The 9 films with (11-20) faces in the table are listed with their mean nearest-neighbour distance and work function. These were obtained from calculations with PBEsol in SIESTA.

```
crystal          crystal structure                     film  mean nearest-neighbour distance (Å)  work function (eV)
BaPt(11-20)              NiAs type                   10.0 Å                                2.855                1.35
SrLa(11-20)                      –   8 Å, Sr at the surface                                3.667                1.43
ZrHf2(11-20)                     –  10 Å, Zr at the surface                                3.017                2.59
TaHgS2(11-20)                 R-3m                    6.6 Å                                2.459                4.78
Al2GaNi3(11-20)                  –   8 Å, Ga at the surface                                2.443                4.33
Bi(11-20)                     R-3m                    9.2 Å                                3.055                3.92
BaSi2(11-20)             CdI2 type                    4.1 Å                                2.672                2.95
Ti(11-20)                        –   9 Å, Ti at the surface                                2.731                2.62
Al3NiCu(11-20)                P3m1                    8.1 Å                                2.411                4.51
```

The work function ranges from 1.35 eV for BaPt(11-20) to 4.78 eV for TaHgS2(11-20). A larger work function generally goes with a smaller mean nearest-neighbour distance. An exception: Bi(11-20), with a larger work function than BaPt(11-20) (3.92 eV against 1.35 eV), has a mean nearest-neighbour distance of 3.055 Å, which is larger than the 2.855 Å of BaPt(11-20).